### Point defects in crystals that contain tungsten: maximum gap near the Fermi level and distance to the site's neighbours

The maximum gap near the Fermi level and distance to the site's neighbours shown for these 17 point defects in crystals that contain tungsten come from GFN1-xTB calculations run in tblite 0.8.0.

```
crystal,crystal structure,defect,max. gap near the Fermi level (eV),mean distance to neighbours (Å)
WSe2,–,"Mo-doped, sheet, cell of 36 atoms",1.9,2.5517
W2MoSe2S4,–,"Sb-doped, sheet, cell of 27 atoms",1.2,2.7457
WMoSe4,Pmma,"S-doped, cell of 24 atoms",1.2,2.4451
W3MoS8,Pmm2,"As-doped, cell of 24 atoms",1.0,2.5407
W2SeS3,P-3m1,"As-doped, cell of 36 atoms",0.8,2.5258
WS2,P6_3/mmc,6.25% As,0.8,2.5213
W4TeS7,P3m1,"Mo-doped, cell of 36 atoms",0.8,2.4401
WMoSe2S2,P3m1,"P-doped, −1.5% biaxial strain in the (0001) plane, cell of 24 atoms",0.6,2.5197
W4SeS7,Pm,14.3% P,0.6,2.4720
WMoSe3S,P3m1,25% Bi,0.5,2.9943
WMoS4,P-6m2,25% V,0.4,2.3638
WMoSeS3,P3m1,8.33% P,0.4,2.4665
W2Mo2SeS7,P3m1,14.3% P,0.4,2.5473
WMo3Se4S4,Cm,16.7% V,0.4,2.4185
WMo3S8,Cm,12.5% Cl,0.3,2.8036
W3MoSe8,Pmm2,"As-doped, cell of 24 atoms",0.3,2.5346
W2Se3S,P3m1,"As-doped, cell of 24 atoms",0.3,2.5265
```

The distance to the site's neighbours ranges from 2.3638 Å for WMoS4 with 25% V to 2.9943 Å for WMoSe3S with 25% Bi. Across these crystals, the distance to the site's neighbours gives no clear guide to the maximum gap near the Fermi level. A near match in distance to the site's neighbours (2.5517 Å for Mo-doped WSe2, 2.5346 Å for As-doped W3MoSe8) comes with a clear gap in maximum gap near the Fermi level (1.9 eV against 0.3 eV).